A survey of crystals that contain fluorine: computed maximum instantaneous d-shell moment, maximum lasting d-shell moment and band gap

The following table reports calculated values of the maximum instantaneous d-shell moment, maximum lasting d-shell moment and band gap for 8 crystals that contain fluorine, obtained at the PBEsol+DMFT level in w2dynamics. The structures had been optimised beforehand with PBEsol, a different method from that of the present calculations. The DMFT results are for the paramagnetic state at 600 K. Unlike the other entries, the mean atomic mass is taken from the formula rather than from the calculations.

| crystal | structure | max. instantaneous moment of a d shell (μB) | max. lasting moment of a d shell (μB) | mean atomic mass (u) | band gap (eV) |
|---|---|---|---|---|---|
| TiMnF6 | R-3 | 4.9 | 4.9 | 27.1 | 4.50 |
| MnNiF6 | R-3 | 3.1 | 3.0 | 28.5 | 3.73 |
| PdSnF6 | R-3 | 1.9 | 1.8 | 42.4 | 3.48 |
| Sr2Fe2Se2OF2 | I4/mmm | 3.8 | 3.8 | 55.4 | 2.31 |
| BaMnAsF | P4/nmm | 4.6 | 4.5 | 71.5 | 1.11 |
| MgMoF6 | R-3 | 2.1 | 1.9 | 29.3 | 1.02 |
| CaMnAsF | P4/nmm | 4.4 | 4.3 | 47.2 | 0.62 |
| MnPbAsF | P4/nmm | 4.4 | 4.3 | 89.0 | 0.36 |

On the whole, the mean atomic mass and the band gap move in opposite directions: where the mean atomic mass is higher, the band gap is usually smaller. A counterexample is provided by Sr2Fe2Se2OF2, whose mean atomic mass is higher than that of MgMoF6 (55.4 u against 29.3 u) while its band gap is larger (2.31 eV against 1.02 eV). The comparison of BaMnAsF with CaMnAsF also breaks the pattern: with 71.5 u against 47.2 u, BaMnAsF has the higher mean atomic mass of the two, while its band gap (1.11 eV) is larger than that of CaMnAsF (0.62 eV). For the 3 crystals that contain arsenic, the mean band gap comes to 0.70 eV, and for the remaining crystals to 3.01 eV. The largest band gap in the set belongs to TiMnF6 (4.50 eV), and the smallest to MnPbAsF (0.36 eV).